## Results for crystals of four elements: volume per atom and density

Listed below are 16 crystals of four elements together with their volume per atom and density, as calculated with SevenNet-l3i5 using SevenNet. The mean atomic mass follows from the chemical formula, so it does not depend on the calculations.

```
crystal              volume per atom (Å³)  density (g/cm³)  mean atomic mass (u)
Zr2Ti2NbN5 (Immm)                  11.012            6.652                    44
Zr2HfGeO8 (P-42m)                  11.094            7.005                    47
Hf2TiWO8 (Pmmm)                    12.198            8.130                    60
MnFeNiPt (P4mm)                    12.320           12.284                    91
Sr2FeSnO6 (Fm-3m)                  13.118            5.643                    45
BaSrIr2O6 (P4/mmm)                 13.154            8.905                    71
ZrSiGe2O6 (Amm2)                   13.167            4.547                    36
KLuSn2O6 (Amm2)                    13.703            6.635                    55
KTeSeO6 (Imma)                     14.447            4.363                    38
Ba2ScNbO6 (Fm-3m)                  14.479            5.832                    51
Nb2NiPtSi2 (P2_1/m)                14.559            9.424                    83
BaSr3Ni4O8 (Imm2)                  14.576            5.433                    48
Sr2HfSi2O8 (P4bm)                  14.684            4.679                    41
Na2LaYO4 (C2/m)                    15.430            4.544                    42
ZnAg2SiS4 (I-4)                    21.380            4.247                    55
Ca2SnPBr3 (P4/mmm)                 29.555            3.769                    67
```

The table shows a tendency for the density to be lower in crystals whose volume per atom is larger. The comparison of Nb2NiPtSi2 with Sr2FeSnO6 departs from the trend: the volume per atom is 14.559 Å³ for Nb2NiPtSi2 and 13.118 Å³ for Sr2FeSnO6, but the density is 9.424 g/cm³ and 5.643 g/cm³, so Nb2NiPtSi2 has the higher value.

The greater density of Nb2NiPtSi2 relative to Sr2FeSnO6 comes from the mean atomic mass alone: 83 u for Nb2NiPtSi2 and 45 u for Sr2FeSnO6. This outweighs the larger volume per atom of Nb2NiPtSi2. Although the volume per atom of Ba2ScNbO6 (14.479 Å³) is close to that of Nb2NiPtSi2 (14.559 Å³), their density differs clearly: 5.832 g/cm³ against 9.424 g/cm³. The 3 crystals that contain tin have a mean volume per atom of 18.792 Å³, while the others average 14.038 Å³. The largest volume per atom in the table belongs to Ca2SnPBr3 (29.555 Å³), the smallest to Zr2Ti2NbN5 (11.012 Å³).

The calculations say nothing about whether these crystals can all be made. Some of them exist only on paper.